Worked example on point defects in crystals that contain magnesium: maximum gap near the Fermi level, maximum atomic spin moment and substitution energy

The values in the table were not taken from experiment but calculated with r2SCAN in GPAW: they gave the maximum gap near the Fermi level, maximum atomic spin moment and substitution energy of 6 point defects in crystals that contain magnesium.

| crystal | crystal structure | defect | max. gap near the Fermi level (eV) | max. spin moment of an atom (μB) | substitution energy (eV) |
|---|---|---|---|---|---|
| Mg3CdO4 | P-4m2 | Cu-doped, cell of 32 atoms | 0.76 | 0.7 | 4.909 |
| MgSe2 | Pa-3 | I-doped, cell of 24 atoms | 0.81 | 0.3 | 0.847 |
| Mg2SeS | R3m | Sb-doped, cell of 28 atoms | 1.03 | 0.3 | 4.308 |
| MgCd2Se3 | Cmc2_1 | Cu-doped, cell of 24 atoms | 1.17 | 0.4 | 3.223 |
| MgO | rock salt | Au-doped, cell of 32 atoms | 1.89 | 0.5 | 8.394 |
| CaMgF4 | I4_1md | Au-doped, cell of 24 atoms | 2.36 | 0.7 | 10.021 |

When the crystals were compared by maximum atomic spin moment and by substitution energy, a larger maximum atomic spin moment was mostly matched by a higher substitution energy. Comparing Cu-doped Mg3CdO4 with Au-doped MgO gave a counterexample. The maximum atomic spin moment of Cu-doped Mg3CdO4, 0.7 μB, was larger than that of Au-doped MgO, 0.5 μB, whereas its substitution energy, 4.909 eV, was lower than the 8.394 eV found for Au-doped MgO. Taking only the 3 crystals that contain selenium, we obtained a mean maximum atomic spin moment of 0.3 μB, compared with 0.6 μB for all others.

The defects were neutral, and their energies were for atoms exchanged with the pure elements.